Table of effective electron mass, density and mean nearest-neighbour distance for crystals of space group Cm

The table lists the effective electron mass, density and mean nearest-neighbour distance of 11 crystals of space group Cm, calculated with r2SCAN in GPAW. The mean atomic mass is not a calculated result but follows from the formula.

| crystal | electron mass (mₑ) | mean atomic mass (u) | density (g/cm³) | mean nearest-neighbour distance (Å) |
|---|---|---|---|---|
| HgPb3Se2S2 | 0.32 | 130.53 | 6.62 | 2.738 |
| AlGaIn2Sb4 | 0.04 | 101.67 | 5.31 | 2.701 |
| Al2SiGeO7 | 0.46 | 24.24 | 3.83 | 1.705 |
| Sc2SiGeO7 | 2.18 | 27.51 | 3.80 | 1.754 |
| Y2SiGeO7 | 0.49 | 35.50 | 4.34 | 1.785 |
| Sc2GeSnO7 | 0.52 | 35.75 | 4.45 | 1.875 |
| LaNb2AlO8 | 1.27 | 39.97 | 4.59 | 1.905 |
| Tl3AsSe2S | 0.36 | 125.44 | 7.14 | 2.645 |
| Mg2SiSnO6 | 0.45 | 29.14 | 4.18 | 1.830 |
| Al3In2As4P | 0.11 | 64.12 | 4.36 | 2.457 |
| CdCu2SiSeS3 | 0.19 | 55.34 | 4.61 | 2.256 |

The effective electron mass and the mean nearest-neighbour distance tend to move in opposite directions: a larger effective electron mass usually goes with a smaller mean nearest-neighbour distance. LaNb2AlO8 departs from this pattern relative to Al2SiGeO7. Its effective electron mass is larger, 1.27 mₑ against 0.46 mₑ, while its mean nearest-neighbour distance is larger, 1.905 Å against 1.705 Å. HgPb3Se2S2 compared with Al3In2As4P gives a second exception. Its effective electron mass is larger (0.32 mₑ against 0.11 mₑ), and its mean nearest-neighbour distance is nevertheless larger (2.738 Å against 2.457 Å). Splitting the table gives a mean effective electron mass of 0.90 mₑ for the 6 crystals that contain oxygen and 0.20 mₑ for all others.